This section turns to 9 films with (100) faces that contain oxygen, whose net spin moment per atom and density of states near the Fermi level were computed with PBEsol as implemented in the unnamed plane-wave code and are listed in the table that follows.

| crystal | crystal structure | film | net moment per atom (μB) | DOS within 0.2 eV of the Fermi level (states/eV per atom) |
|---|---|---|---|---|
| Nd2CuO4(100) | I4/mmm | 3.9 Å | 0.7 | 1.77 |
| V5S2O8(100) | – | 11 Å, S at the surface | 0.3 | 0.49 |
| Sr2Fe2Se2OF2(100) | I4/mmm | 6.0 Å | 0.8 | 0.48 |
| VWO4(100) | Cmmm | 9.9 Å | 0.2 | 0.44 |
| V2SeO3(100) | – | 9 Å, Se at the surface | 0.3 | 0.41 |
| NbVO4(100) | Imm2 | 5.9 Å | 0.3 | 0.37 |
| Li4VNiO4F2(100) | – | 9 Å, Ni at the surface | 0.2 | 0.33 |
| Sr2NbRuO6(100) | I4/m | 11.1 Å | 0.1 | 0.32 |
| Sr2HfRuO6(100) | I4/m | 8.4 Å | 0.2 | 0.20 |

The highest density of states near the Fermi level in the table is found for Nd2CuO4(100), namely 1.77 states/eV per atom, and the lowest for Sr2HfRuO6(100), namely 0.20 states/eV per atom. On the whole, crystals with a larger net spin moment per atom also tend to have a higher density of states near the Fermi level, although the tendency is not without exceptions. An exception can be seen in NbVO4(100) compared with VWO4(100), since NbVO4(100) has a larger net spin moment per atom (0.3 μB as opposed to 0.2 μB) but a lower density of states near the Fermi level (0.37 states/eV per atom as opposed to 0.44 states/eV per atom).